## Calculated refractive index, density, band gap and mean nearest-neighbour distance of crystals that contain lanthanum

Using the unnamed code, the refractive index, density, band gap and mean nearest-neighbour distance were calculated at the PBEsol level for 15 crystals that contain lanthanum, and the values are summarised in the following table.

| crystal | structure | long-wavelength refractive index | density (g/cm³) | band gap (eV) | mean nearest-neighbour distance (Å) |
|---|---|---|---|---|---|
| RbLaS2 | R-3m | 2.20 | 4.03 | 2.520 | 3.0014 |
| LaBr2Cl | Pm | 2.10 | 4.84 | 3.276 | 2.9944 |
| CaLa2Se4 | I-42d | 3.02 | 5.95 | 1.633 | 2.9837 |
| LaCl3 | P6_3/m | 1.98 | 3.94 | 3.885 | 2.9175 |
| LaYSe3 | Pnma | 2.91 | 5.65 | 1.666 | 2.8205 |
| LaScBr4Cl2 | Pm | 2.06 | 4.10 | 2.303 | 2.7805 |
| LaLuSe3 | Pnma | 2.94 | 6.93 | 1.651 | 2.7792 |
| La2O3 | Ia-3 | 2.08 | 6.03 | 3.424 | 2.3980 |
| Sr2LaNbO6 | Fm-3m | 2.16 | 5.32 | 3.093 | 2.2194 |
| Ba2LaTaO6 | C2/m | 2.18 | 7.24 | 3.595 | 2.1688 |
| La4C4S3O | Cm | 2.49 | 4.75 | 1.847 | 2.1476 |
| LaSc2F9 | Cmmm | 1.47 | 2.89 | 6.098 | 2.0474 |
| La3LuAl4O12 | Im-3m | 2.20 | 7.06 | 3.343 | 2.0251 |
| LaCO | C2/m | 2.19 | 5.51 | 2.895 | 2.0068 |
| LaCuO2 | P6_3/mmc | 2.23 | 5.50 | 2.395 | 1.9475 |

A higher refractive index is, on the whole, accompanied by a smaller band gap. La3LuAl4O12 and LaScBr4Cl2 depart from this pattern: with 2.20 against 2.06, La3LuAl4O12 has the higher refractive index, yet its band gap of 3.343 eV is larger than the 2.303 eV found for LaScBr4Cl2. The 3 crystals that contain selenium have a mean refractive index of 2.96, compared with 2.11 for the remainder. Of the crystals considered, CaLa2Se4 has the highest refractive index, at 3.02, whereas LaSc2F9, at 1.47, has the lowest.